**Lead-doped crystals: substitution energy, change in volume per atom and distance to the site's neighbours**

Below you'll find substitution energy, change in volume per atom and distance to the site's neighbours of 11 lead-doped crystals, as calculated with LDA in VASP.

```
crystal,crystal structure,defect,substitution energy (eV),change in volume (%),mean distance to neighbours (Å)
ScAl5N6,R3,"Pb-doped, cell of 48 atoms",6.553,1.671,2.245
YScN2,P3m1,"Pb-doped, cell of 36 atoms",6.145,0.373,2.438
HfSiS,P4/nmm,"Pb-doped, −1% biaxial strain in the (001) plane, cell of 24 atoms",5.207,2.555,2.834
Ba3W2O9,R-3c,"Pb-doped, cell of 28 atoms",4.669,-0.413,2.888
RbLiO,P6_3/mmc,"Pb-doped, cell of 24 atoms",3.361,13.157,2.314
Al4AsP3,Amm2,"Pb-doped, cell of 32 atoms",2.341,2.066,2.658
ScIn3O6,R3,"Pb-doped, cell of 40 atoms",2.333,1.278,2.310
Al10WMo,P312,"Pb-doped, cell of 36 atoms",2.092,2.048,2.854
SiGe,P-3m1,"Pb-doped, cell of 32 atoms",1.406,2.115,2.570
TiMnIn2O6,P-6m2,"Pb-doped, cell of 30 atoms",0.548,2.200,2.490
LiInO,Cmmm,"Pb-doped, −0.8% biaxial strain in the (110) plane, cell of 24 atoms",0.391,1.141,2.289
```

Of all entries, Pb-doped Ba3W2O9 shows the largest distance to the site's neighbours, 2.888 Å, and Pb-doped ScAl5N6 the smallest, 2.245 Å. For these crystals, knowing the distance to the site's neighbours tells you little about the change in volume per atom.